### Calculated mean nearest-neighbour distance and formation energy of crystals of space group P3m1 that contain gold

The table below lists the mean nearest-neighbour distance and formation energy of 17 crystals of space group P3m1 that contain gold, which I calculated with SevenNet-0 in SevenNet. The column with the mean atomic mass is determined by the formula of each crystal rather than by the calculations.

| crystal | mean nearest-neighbour distance (Å) | mean atomic mass (u) | formation energy (eV/atom) |
|---|---|---|---|
| AuBO2 | 1.6530 | 59.9 | −0.9896 |
| AuBS2 | 2.0042 | 68.0 | 0.0830 |
| TlAuSnF6 | 2.1556 | 70.4 | −1.7877 |
| YTlAgAuO4 | 2.1290 | 82.8 | −1.3867 |
| In2Co2NiAu | 2.5996 | 100.5 | 0.0891 |
| In2NiCu2Au | 2.6487 | 102.1 | −0.0408 |
| Al2Cu2Au3Pd2 | 2.5900 | 109.4 | −0.3619 |
| Al2Cu2Ag2Au3 | 2.6515 | 109.7 | −0.1516 |
| In2NiAuPd2 | 2.7115 | 116.4 | −0.3433 |
| AlAuTe2 | 2.6629 | 119.8 | −0.3004 |
| InCuAuPd | 2.6753 | 120.4 | −0.0927 |
| InNiAu | 2.6719 | 123.5 | −0.0750 |
| InNi2AuBi | 2.6392 | 127.6 | −0.0435 |
| InAgAuPd | 2.7424 | 131.5 | −0.1295 |
| In2Au3Pd3Sn | 2.7483 | 139.8 | −0.2253 |
| In2Ag3Au3Sn | 2.7898 | 140.3 | −0.0597 |
| In2Au3SnBi3 | 2.9399 | 174.0 | −0.1338 |

- As a rule, though with some exceptions, I find a larger mean nearest-neighbour distance for crystals whose mean atomic mass is higher.
- The tendency does not hold for InNi2AuBi and In2NiAuPd2. The mean atomic mass of InNi2AuBi is higher (127.6 u, against 116.4 u for In2NiAuPd2). Its mean nearest-neighbour distance is smaller (2.6392 Å, against 2.7115 Å).
- Of the crystals in the table, In2Au3SnBi3 has the largest mean nearest-neighbour distance (2.9399 Å) and AuBO2 the smallest (1.6530 Å).